Crystals of two elements compared by Fermi velocity and density of states near the Fermi level

The table below gives the Fermi velocity and density of states near the Fermi level of 10 crystals of two elements, calculated with TPSS in Quantum ESPRESSO. Before these calculations, the structures had been relaxed with PBE, which is not the method used for the values here. One column is not a result of the calculations at all: the mean atomic mass is given by the formula.

| crystal | structure | mean Fermi velocity (×10⁵ m/s) | mean atomic mass (u) | DOS within 0.2 eV of the Fermi level (states/eV per atom) |
|---|---|---|---|---|
| YB2 | P6/mmm | 6.115 | 36.84 | 0.3 |
| NiSi | CsCl type | 6.746 | 43.39 | 0.3 |
| CaSi | NiAs type | 9.453 | 34.08 | 0.3 |
| TaAl | P4/mmm | 5.912 | 103.97 | 0.4 |
| NiSi | NiAs type | 6.965 | 43.39 | 0.4 |
| NiSi | P6_3/mmc | 7.012 | 43.39 | 0.5 |
| TaAl | R-3m | 4.711 | 103.97 | 0.6 |
| WSi2 | fluorite | 4.617 | 80.00 | 0.8 |
| CaSi | rock salt | 3.052 | 34.08 | 1.9 |
| CaSi | zinc blende | 1.358 | 34.08 | 3.2 |

A higher density of states near the Fermi level usually goes with a lower Fermi velocity in this table. This is a tendency, and it has exceptions. A counterexample is NiSi (P6_3/mmc), which has a higher density of states near the Fermi level than YB2 (0.5 states/eV per atom against 0.3 states/eV per atom) and still a Fermi velocity that is higher (7.012 ×10⁵ m/s against 6.115 ×10⁵ m/s). The 3 crystals that contain calcium have a mean density of states near the Fermi level of 1.8 states/eV per atom. For the others the mean is 0.5 states/eV per atom.